Table of net spin moment per atom and formation energy for crystals that contain chromium

This table lists the net spin moment per atom and formation energy of 13 crystals that contain chromium, which I calculated with PBE+U in VASP. The mean atomic mass follows from the chemical formula alone, so it is not a computed result.

```
crystal,structure,net moment per atom (μB),mean atomic mass (u),formation energy (eV/atom)
Ba3CrO5,I4/mcm,0.000,60.44,-2.80
NaCrTlO3,Pna2_1,0.333,54.56,-1.71
Sr5CrFe2O10,Fmm2,0.111,42.32,-2.62
YCr2SbO6,C2/c,0.000,41.07,-2.39
La2Cr2SiO9,C2/m,0.286,39.56,-3.02
CaLaCr2O6,Pc,0.100,37.90,-2.91
Sr3VCr2O9,P6_3/mmc,0.000,37.45,-2.72
Ca2CrInO5,Ima2,0.000,36.33,-2.50
LiCr2Ga3O8,R3m,0.429,32.01,-2.21
CaCrCoO4,Pnma,0.000,30.71,-2.29
CaCr4O7,C2/c,1.000,30.00,-2.23
Sc2Cr2O7,I4_1/amd,0.000,27.81,-2.84
Na2CrNiF7,Imma,0.455,26.33,-2.89
```

Knowing the mean atomic mass of a crystal in this table tells little about its net spin moment per atom.